## Values of densities of states near the Fermi level across crystals of space group Imm2

Calculations with PBE in VASP give the densities of states near the Fermi level of 14 crystals of space group Imm2, collected in the table. Before the calculations, each crystal structure was relaxed with PBEsol. The mean atomic mass requires no calculation, as the formula determines it.

| crystal | DOS within 0.2 eV of the Fermi level (states/eV per atom) | mean atomic mass (u) |
|---|---|---|
| Si7C3 | 0.163 | 23.3 |
| MoSi2C3 | 0.456 | 31.4 |
| FeCoNiSi6 | 0.394 | 38.0 |
| Si2Ge3C | 0.092 | 47.7 |
| Si3Sn2C | 0.132 | 55.6 |
| AlIn2AsN2 | 0.034 | 59.9 |
| HfTiNbN3 | 0.364 | 60.2 |
| CoNiCu | 1.192 | 60.4 |
| TaNbN2 | 0.068 | 75.5 |
| GeSnPb2C2 | 0.110 | 105.0 |
| Ta2AsP | 0.132 | 116.9 |
| CrHg2Ge2 | 0.349 | 119.7 |
| Cu4Au3 | 0.267 | 120.7 |
| In2AuSb3 | 0.440 | 132.0 |

Among these crystals, the density of states near the Fermi level of CoNiCu is highest, at 1.192 states/eV per atom. That of AlIn2AsN2 is lowest, at 0.034 states/eV per atom. Knowing the density of states near the Fermi level of a crystal in this table says little about its mean atomic mass. These results say nothing about the synthesis of the crystals, and several of them exist only as computed structures.